The following table gives calculated values for 14 crystals of space group Im-3m that contain indium: the density and volume per atom, obtained with PBE in VASP 6.6.1. The mean atomic mass is not a result of the calculations. It follows directly from the chemical formula.

| crystal | density (g/cm³) | volume per atom (Å³) | mean atomic mass (u) |
|---|---|---|---|
| InTe4 | 5.98 | 34.70 | 125 |
| InSb4 | 6.09 | 32.82 | 120 |
| ScIn4 | 5.41 | 30.97 | 101 |
| In3Sb | 6.57 | 29.48 | 117 |
| TiIn4 | 6.05 | 27.85 | 101 |
| In3As | 6.53 | 26.68 | 105 |
| MnIn3 | 6.36 | 26.09 | 100 |
| In3Cu | 6.69 | 25.33 | 102 |
| Al4In | 3.02 | 24.54 | 45 |
| Li4In | 1.95 | 24.28 | 29 |
| In4Fe | 7.18 | 23.83 | 103 |
| GaIn3As4 | 6.72 | 22.06 | 89 |
| InAs3 | 6.41 | 21.98 | 85 |
| SrIn4O3 | 6.06 | 20.38 | 74 |

Crystals with a higher mean atomic mass tend to have a larger volume per atom as well, though not without exception. An exception can be seen in In4Fe and MnIn3. With a mean atomic mass of 103 u against 100 u, In4Fe has the higher mean atomic mass, and still its volume per atom is smaller: 23.83 Å³ against 26.09 Å³ for MnIn3. Averaged over the 3 crystals that contain arsenic, the volume per atom comes to 23.57 Å³, compared with 27.30 Å³ for the rest.